Below are the formation energy, lattice parameter a and bulk modulus of 9 crystals of space group P-42m. None of these numbers are measured. They come from PET-MAD-S 1.6 calculations done in UPET 0.3.1.

```
crystal     formation energy (eV/atom)  a (Å)  bulk modulus (GPa)
B4Sb2AsP                        0.1023   4.93               126.1
In4Sb2AsP                      −0.2688   6.24                50.8
Ga4Sb2AsP                      −0.3063   5.83                58.2
Al4Sb2AsP                      −0.4102   5.86                60.2
YGa6InN8                       −0.6370   4.66               167.1
NaCuAg2I4                      −0.6512   6.61                25.2
YAlGa2N4                       −1.0083   4.69               166.4
ScAl5Ga2N8                     −1.3940   4.46               189.7
YTi2AlN4                       −1.5080   4.69               176.1
```

Crystals with a larger lattice parameter a tend to have a lower bulk modulus, though this is a tendency rather than a strict rule. An example that does not fit is Al4Sb2AsP against Ga4Sb2AsP: 5.86 Å against 5.83 Å in lattice parameter a, but 60.2 GPa against 58.2 GPa in bulk modulus, so the bulk modulus of Al4Sb2AsP is higher.